Runs with SevenNet-l3i5 in SevenNet give the volume per atom, Debye temperature and shear modulus of 8 crystals that contain lead shown below. The atomic mass column needs no calculation. Each value derives from the formula.

```
crystal             volume per atom (Å³)  elastic Debye temperature (K)  mean atomic mass (u)  shear modulus (GPa)
Sr2TiPbO6 (P4mm)                   15.06                          302.2                 52.63                 29.4
CaMg4PbS6O24 (P-3)                 13.33                          437.2                 25.58                 31.7
Pb4TeSe3 (Cmmm)                    31.38                          170.9                149.16                 20.8
HfTiPb2O6 (Amm2)                   13.94                          303.1                 73.68                 41.8
Fe2SnPb3 (Fmm2)                    21.57                          145.1                142.00                 15.7
ZrNb2Pb3O9 (Pm)                    14.36                          339.1                 69.51                 49.2
MoPb3O8 (Immm)                     14.73                          281.8                 70.46                 34.0
LaAuPb (P6_3mc)                    27.80                          140.1                181.03                 17.3
```

Of all entries, LaAuPb shows the lowest Debye temperature, 140.1 K, and CaMg4PbS6O24 the highest Debye temperature, 437.2 K. Sorting by Debye temperature roughly reverses the order by volume per atom: the higher the Debye temperature, the smaller the volume per atom, on the whole. Exceptions exist, among them Sr2TiPbO6 and MoPb3O8. The Debye temperature of Sr2TiPbO6 is higher (302.2 K versus 281.8 K), while its volume per atom is larger (15.06 Å³ versus 14.73 Å³).